The following table contains the calculated Poisson's ratio, mean nearest-neighbour distance, shear modulus and band gap for 12 crystals that contain selenium. All values were obtained with r2SCAN in VASP 6.6.1.

| crystal | structure | Poisson's ratio | mean nearest-neighbour distance (Å) | shear modulus (GPa) | band gap (eV) |
|---|---|---|---|---|---|
| ZrSe | WC type | 0.2426 | 2.750 | 78 | 0.0 |
| Ga4SeC2S | I-4 | 0.2439 | 2.106 | 68 | 1.8 |
| HfSe2 | Pca2_1 | 0.2934 | 2.637 | 41 | 1.1 |
| Ca4SeS3 | Pm-3m | 0.2137 | 2.882 | 41 | 2.7 |
| Ca5Se4S | Immm | 0.2179 | 2.928 | 37 | 2.5 |
| SnSe | rock salt | 0.2515 | 3.008 | 32 | 0.0 |
| HgAl2Se4 | spinel | 0.3275 | 2.583 | 28 | 0.9 |
| Mg3HgSeS3 | P3m1 | 0.3545 | 2.486 | 18 | 1.3 |
| Mg4Te3Se | P-43m | 0.3384 | 2.679 | 15 | 2.7 |
| Cd4Te3Se | Amm2 | 0.3501 | 2.752 | 14 | 0.8 |
| Sc2AgAsSe2 | I-4m2 | 0.4257 | 2.602 | 8 | 1.3 |
| Ca2InAgSe4 | I-42m | 0.4266 | 2.676 | 6 | 1.7 |

A tendency was seen for the Poisson's ratio to be lower in crystals with a higher shear modulus. For ZrSe and Ca4SeS3, the relation was reversed: ZrSe had the higher shear modulus (78 GPa, compared with 41 GPa), yet its Poisson's ratio (0.2426) was higher than that of Ca4SeS3 (0.2137).

An additional deviation was observed between Ga4SeC2S and Ca5Se4S. Compared with Ca5Se4S, Ga4SeC2S showed a higher shear modulus (68 GPa against 37 GPa), while its Poisson's ratio was higher (0.2439 against 0.2179). The shear modulus ranged from 6 GPa for Ca2InAgSe4 to 78 GPa for ZrSe.